# Calculated maximum atomic spin moment and formation energy of crystals that contain titanium

For 8 crystals that contain titanium, the maximum atomic spin moment and formation energy were calculated with PBE in VASP and are given in the table. Mean atomic mass comes from the formula alone, not from the calculations.

| crystal | structure | max. spin moment of an atom (μB) | mean atomic mass (u) | formation energy (eV/atom) |
|---|---|---|---|---|
| Hf2Ti2Mn2Si5 | Ibam | 1.82 | 63.9 | -0.59 |
| TiFe2SnH2 | Amm2 | 1.64 | 46.7 | 0.08 |
| MgTiNi | P6_222 | 0.74 | 43.6 | -0.17 |
| LaTi2NbO7 | Cmcm | 0.59 | 40.0 | -2.92 |
| HfTi2NbO8 | C2/m | 0.30 | 41.3 | -3.03 |
| Ti2GaCuO6 | P4/mmm | 0.10 | 32.5 | -1.73 |
| TiVAs4 | Pnnm | 0.09 | 66.4 | -0.44 |
| HfTiCr4 | P-3m1 | 0.00 | 72.4 | -0.08 |

Knowing the mean atomic mass of a crystal in this table says little about its maximum atomic spin moment. The largest maximum atomic spin moment in the table belongs to Hf2Ti2Mn2Si5 (1.82 μB), the smallest to HfTiCr4 (0.00 μB). Caution: not every crystal here is known to be makeable, and some exist only on paper.